Table of band gaps for crystals of three elements

The table lists 7 crystals of three elements together with their band gaps, as calculated with HSE06 in the unnamed plane-wave code. The mean atomic mass is given by the formula of each crystal and is not an output of the calculations.

| crystal | structure | mean atomic mass (u) | band gap (eV) |
|---|---|---|---|
| CsSnBr3 | cubic perovskite | 98.27 | 3.8 |
| NaCaI3 | cubic perovskite | 88.75 | 3.3 |
| GaAlAs2 | R3m | 61.64 | 1.7 |
| Si2N2O | Cmc2_1 | 20.04 | 6.5 |
| GaGeTe | R-3m | 89.98 | 0.9 |
| LaAlO3 | R-3c | 42.78 | 4.9 |
| NH4Br | P-43m | 16.32 | 5.5 |

Where the band gap is larger, the mean atomic mass is usually lower. CsSnBr3 and GaAlAs2 go against this. The band gap of CsSnBr3 is larger (3.8 eV versus 1.7 eV), but its mean atomic mass, 98.27 u, is higher than the 61.64 u of GaAlAs2. Si2N2O comes out on top for band gap with 6.5 eV, while GaGeTe sits at the bottom with 0.9 eV.